The table below lists the defect formation energy, outward shift of the neighbours and maximum shift of a host atom of 10 point defects in crystals that contain boron, calculated with PET-MAD-S 1.6 in UPET.

<table>
<tr><th>crystal</th><th>crystal structure</th><th>defect</th><th>defect formation energy (eV)</th><th>mean outward shift of neighbours (Å)</th><th>max. shift of a host atom (Å)</th></tr>
<tr><td>AlGa2BSb4</td><td>R3m</td><td>Ga vacancy (site 2 of 2), cell of 31 atoms</td><td>2.03</td><td>-0.273</td><td>0.283</td></tr>
<tr><td>AlB2As2P</td><td>P3m1</td><td>Al vacancy (site 2 of 2), cell of 47 atoms</td><td>1.26</td><td>-0.261</td><td>0.333</td></tr>
<tr><td>BAs</td><td>zinc blende</td><td>B-on-As antisite, cell of 54 atoms</td><td>2.15</td><td>-0.227</td><td>0.227</td></tr>
<tr><td>LiB2C4</td><td>Amm2</td><td>B-on-Li antisite, cell of 28 atoms</td><td>2.00</td><td>-0.066</td><td>0.285</td></tr>
<tr><td>NbWB4</td><td>P-6m2</td><td>Nb vacancy, cell of 47 atoms</td><td>4.49</td><td>-0.014</td><td>0.087</td></tr>
<tr><td>Ta3B2</td><td>P4/mbm</td><td>Ta vacancy (12-fold site), cell of 29 atoms</td><td>1.43</td><td>-0.007</td><td>0.081</td></tr>
<tr><td>ZrNb3B8</td><td>P6/mmm</td><td>Zr-on-Nb antisite, cell of 24 atoms</td><td>-0.93</td><td>0.013</td><td>0.016</td></tr>
<tr><td>TiNbB2</td><td>Amm2</td><td>Nb vacancy, cell of 27 atoms</td><td>4.93</td><td>0.017</td><td>0.109</td></tr>
<tr><td>LaB5C</td><td>P4mm</td><td>C vacancy, cell of 55 atoms</td><td>0.33</td><td>0.037</td><td>0.292</td></tr>
<tr><td>ScVB4</td><td>Pmmm</td><td>B vacancy (site 2 of 2), cell of 23 atoms</td><td>2.35</td><td>0.138</td><td>0.200</td></tr>
</table>

Looking at the defect formation energy, the Zr-on-Nb antisite in ZrNb3B8 is at the low end of the table with -0.93 eV and the Nb vacancy in TiNbB2 at the high end with 4.93 eV. The maximum shift of a host atom does not follow the defect formation energy in any clear way here.

The defect energies are for neutral defects and for atoms exchanged with the pure elements.